The density of states near the Fermi level and surface energy of films with (100) faces

This table collects calculated density of states near the Fermi level and surface energy for 8 films with (100) faces. The calculations were carried out in VASP with r2SCAN.

\begin{tabular}{lrrrr}
\hline
crystal & crystal structure & film & DOS within 0.2 eV of the Fermi level (states/eV per atom) & surface energy (J/m²) \\
\hline
La2Ni2Sn(100) & P4/mbm & 3.7 Å & 0.92 & 1.1 \\
MoAs2(100) & C2/m & 7.9 Å & 0.62 & 1.2 \\
ThCoSi3(100) & I4mm & 6.2 Å & 0.55 & 1.4 \\
YPd2Ge2(100) & I4/mmm & 6.3 Å & 0.76 & 1.4 \\
ThNi(100) & Pnma & 13.9 Å & 0.88 & 1.5 \\
MgSc2Ga2(100) & P4/mbm & 7.2 Å & 0.87 & 1.6 \\
Nb7Ru(100) & I4/mmm & 4.6 Å & 1.29 & 2.4 \\
HfSi(100) & Pnma & 10.2 Å & 0.48 & 2.6 \\
\hline
\end{tabular}

Nb7Ru(100) comes out with the highest density of states near the Fermi level in the table, 1.29 states/eV per atom, whilst HfSi(100) has the lowest density of states near the Fermi level, 0.48 states/eV per atom. In this table there is no clear relationship between the density of states near the Fermi level and the surface energy.